The table below gives the effective hole mass, volume per atom, minimum direct gap and effective electron mass of 9 crystals of space group R-3m. All values were calculated with WC in SIESTA.

```
crystal,hole mass (mₑ),volume per atom (Å³),minimum direct gap (eV),electron mass (mₑ)
Sr2AsBr,0.531,32.10,1.422,0.21
Na4HgAs2,0.590,27.87,0.714,0.17
Sc5Ga2N7,0.671,10.75,1.297,0.37
NaCu3O2,0.823,14.23,1.199,2.38
K4CdBi2,1.214,45.58,0.536,0.18
Ba2CaB2O6,1.436,13.52,4.415,0.49
RbBiO2,1.621,18.46,1.482,0.31
K4CdP2,2.086,35.30,1.030,0.26
KCu3O2,3.572,16.23,1.481,1.37
```

- There is a tendency for the volume per atom to be smaller when the effective electron mass is larger.
- Compare NaCu3O2 with Sc5Ga2N7. The effective electron mass of NaCu3O2 is larger (2.38 mₑ against 0.37 mₑ), while its volume per atom is larger (14.23 Å³ against 10.75 Å³), contrary to the tendency.
- If we separate the 4 crystals that contain oxygen from the rest, their mean volume per atom is 15.61 Å³, against 30.32 Å³ for the rest.